Crystals of space group P3m1: maximum zone-centre phonon frequency without LO shift and density

For 11 crystals of space group P3m1 the maximum zone-centre phonon frequency without LO shift and density were computed with PET-OMAD-S, using UPET 0.3.1, and the results are listed below. The mean atomic mass in the table is not a calculated result. It follows directly from the formula.

| crystal | mean atomic mass (u) | max. phonon at Γ, no LO shift (cm⁻¹) | density (g/cm³) |
|---|---|---|---|
| TaSi5C6 | 33 | 860.36 | 4.960 |
| Zr2TaGe2C | 87 | 709.77 | 7.657 |
| TiMoC | 52 | 671.57 | 7.028 |
| Nb2MoCN2 | 54 | 661.85 | 8.466 |
| TiNbC | 51 | 629.61 | 6.351 |
| Mg6Te2SeS3 | 48 | 369.68 | 3.022 |
| Ge9Sn4Pb3 | 109 | 249.84 | 6.280 |
| Zn4Te3Se | 90 | 217.56 | 5.644 |
| ZnHg3Se4 | 123 | 212.14 | 7.520 |
| HgPbTeSe | 154 | 144.06 | 7.112 |
| CdAu3Pb | 182 | 132.83 | 14.094 |

Of all the entries, TaSi5C6 comes out with the highest maximum zone-centre phonon frequency without LO shift (860.36 cm⁻¹) and CdAu3Pb with the lowest (132.83 cm⁻¹). Crystals with a higher mean atomic mass tend to have a lower maximum zone-centre phonon frequency without LO shift, though this is a tendency rather than a strict rule.

Zr2TaGe2C goes against this. Its mean atomic mass is higher than that of Mg6Te2SeS3 (87 u against 48 u), yet its maximum zone-centre phonon frequency without LO shift is higher (709.77 cm⁻¹ against 369.68 cm⁻¹). Among the crystals, 5 contain carbon. Their average maximum zone-centre phonon frequency without LO shift is 706.63 cm⁻¹, against 221.02 cm⁻¹ for the rest of the table.